Band gap and volume per atom across crystals of space group P4_2/mnm that contain oxygen

For 6 crystals of space group P4_2/mnm that contain oxygen, I give the band gap and volume per atom below. These are calculated values, obtained with rev-vdW-DF2 as implemented in VASP 6.6.1. The mean atomic mass needs no calculation. It is fixed by the formula.

```
crystal,band gap (eV),mean atomic mass (u),volume per atom (Å³)
NbCl3O,2.38,43.05,22.667
CO2,6.36,14.67,14.219
ZnO,0.76,40.69,12.690
MoO2,0.00,42.65,10.966
TiO2,1.77,26.62,10.531
VO2,0.00,27.65,9.849
```

As a rule, the band gap is larger where the volume per atom is larger, with some exceptions. I note an exception in NbCl3O and CO2. The volume per atom is 22.667 Å³ for NbCl3O and 14.219 Å³ for CO2, and the band gap is 2.38 eV and 6.36 eV, so the band gap of NbCl3O is smaller.